Scope: 8 crystals of space group P4/mmm. Quantities: density of states near the Fermi level and formation energy. All were calculated with r2SCAN in GPAW 26.7.0.

\begin{tabular}{lrr}
\hline
crystal & DOS within 0.2 eV of the Fermi level (states/eV per atom) & formation energy (eV/atom) \\
\hline
Na2TiMoO6 & 0.077 & -2.44 \\
Cs2GaTlCl6 & 0.158 & -1.57 \\
Cd4Te3Se & 0.330 & -0.44 \\
Cd7Ge & 0.379 & 0.10 \\
GaPt6Bi & 0.439 & -0.26 \\
PbP & 0.508 & 0.58 \\
TaNbRu2 & 0.812 & -0.32 \\
IrRu & 0.885 & -0.02 \\
\hline
\end{tabular}

The density of states near the Fermi level ranges from 0.077 states/eV per atom for Na2TiMoO6 to 0.885 states/eV per atom for IrRu. The trend is positive. Crystals whose formation energy is higher usually show a higher density of states near the Fermi level. Cd7Ge and TaNbRu2 do not fit. With 0.10 eV/atom against -0.32 eV/atom, Cd7Ge has the higher formation energy. Its density of states near the Fermi level, 0.379 states/eV per atom, is nonetheless lower than that of TaNbRu2, 0.812 states/eV per atom.